Lattice parameter a, minimum direct gap and density across a set of crystals of space group P312

Calculated values of lattice parameter a, minimum direct gap and density for 9 crystals of space group P312 are collected in the table. The calculations used r2SCAN in GPAW 26.7.0.

| crystal | a (Å) | minimum direct gap (eV) | density (g/cm³) |
|---|---|---|---|
| ZnSnPbCl6 | 6.8404 | 2.0 | 4.19 |
| SiGeO4 | 5.0628 | 5.0 | 2.76 |
| HfCdMoO6 | 5.2876 | 2.7 | 7.00 |
| SrGeTeO6 | 5.0640 | 4.3 | 5.27 |
| SrGeTeS6 | 6.2690 | 0.7 | 3.55 |
| CdMoSiO6 | 4.9281 | 2.5 | 5.47 |
| CdMoSnO6 | 5.2718 | 2.5 | 6.16 |
| CaTiMoO6 | 5.1153 | 3.2 | 4.11 |
| CdSnPbCl6 | 7.0202 | 2.2 | 4.21 |

Looking at the minimum direct gap alone, the range runs from 0.7 eV for SrGeTeS6 to 5.0 eV for SiGeO4. As a rule, a larger lattice parameter a goes with a smaller minimum direct gap in this table. Against the trend, the minimum direct gap of CaTiMoO6 (3.2 eV) is larger than that of CdMoSiO6 (2.5 eV), even though the lattice parameter a of CaTiMoO6 is larger, 5.1153 Å against 4.9281 Å. With a lattice parameter a of 5.0628 Å and 5.1153 Å, SiGeO4 and CaTiMoO6 are close, but their minimum direct gap differs clearly, 5.0 eV against 3.2 eV.